Table of density of states near the Fermi level, defect formation energy and maximum shift of a host atom for point defects in crystals that contain iridium

Listed in this table are 9 point defects in crystals that contain iridium, together with their density of states near the Fermi level, defect formation energy and maximum shift of a host atom. All values were calculated with r2SCAN using VASP 6.6.1.

| crystal | crystal structure | defect | DOS within 0.4 eV of the Fermi level (states/eV per atom) | defect formation energy (eV) | max. shift of a host atom (Å) |
|---|---|---|---|---|---|
| Ir5Ru3 | Amm2 | Ru-on-Ir antisite (site 3 of 3), cell of 32 atoms | 0.977 | -0.146 | 0.013 |
| TaIr3 | Cu3Au type | Ta vacancy, cell of 31 atoms | 0.598 | 2.327 | 0.014 |
| IrRe3 | I4/mmm | Ir-on-Re antisite (site 1 of 2), cell of 32 atoms | 0.739 | 0.266 | 0.019 |
| Ir | fcc | Ir vacancy, cell of 35 atoms | 0.954 | 1.640 | 0.034 |
| LaIrSi3 | I4mm | Ir-on-La antisite, cell of 25 atoms | 0.292 | 4.430 | 0.155 |
| CoIrSi4 | P4/mmm | Si-on-Co antisite, cell of 24 atoms | 0.240 | 2.627 | 0.171 |
| Ir3RuO8 | Immm | O vacancy (site 1 of 3), cell of 23 atoms | 0.476 | 3.791 | 0.190 |
| SrIr2 | cubic Laves | N interstitial, cell of 25 atoms | 0.722 | 0.155 | 0.340 |
| Ti2PdIrSi4 | Pm | Si interstitial, cell of 33 atoms | 0.489 | 1.410 | 1.227 |

Of the crystals in the table, the Ru-on-Ir antisite in Ir5Ru3 has the highest density of states near the Fermi level, at 0.977 states/eV per atom, and the Si-on-Co antisite in CoIrSi4 the lowest, at 0.240 states/eV per atom. As a rule, the defect formation energy and the density of states near the Fermi level move in opposite directions in this table, although individual crystals may depart from this. An exception is found in the Ir vacancy in Ir and the N interstitial in SrIr2. The defect formation energy of the Ir vacancy in Ir is higher (1.640 eV against 0.155 eV), but its density of states near the Fermi level, at 0.954 states/eV per atom, is higher than that of the N interstitial in SrIr2, at 0.722 states/eV per atom. The mean density of states near the Fermi level is 0.340 states/eV per atom for the 3 crystals that contain silicon, as against 0.744 states/eV per atom for the rest of the table. Each defect is taken to be neutral. In computing its energy, atoms are exchanged with the pure elements.